### Crystals of space group R-3: mean nearest-neighbour distance and Debye temperature

This table covers 9 crystals of space group R-3 and gives mean nearest-neighbour distance and Debye temperature for each. The values come from LDA calculations run in VASP 6.6.1.

```
crystal        mean nearest-neighbour distance (Å)  elastic Debye temperature (K)
Ba6Na2BiSbO12                                 2.24                          345.4
ScInO3                                        2.06                          527.4
La2YAlO6                                      2.03                          388.9
MgSnO3                                        2.03                          569.3
YAlO3                                         1.95                          576.4
Li2ZrMoO6                                     1.93                          630.5
ScAlO3                                        1.91                          790.0
MgTiO3                                        1.89                          750.8
TeSeO6                                        1.82                          664.4
```

At the top for mean nearest-neighbour distance stands Ba6Na2BiSbO12, with 2.24 Å. At the bottom stands TeSeO6, with 1.82 Å. Crystals with a higher Debye temperature tend to have a smaller mean nearest-neighbour distance. Compare ScAlO3 with TeSeO6. The Debye temperature is 790.0 K for ScAlO3 and 664.4 K for TeSeO6. The mean nearest-neighbour distance is 1.91 Å and 1.82 Å. So ScAlO3 has the higher Debye temperature and yet the larger mean nearest-neighbour distance.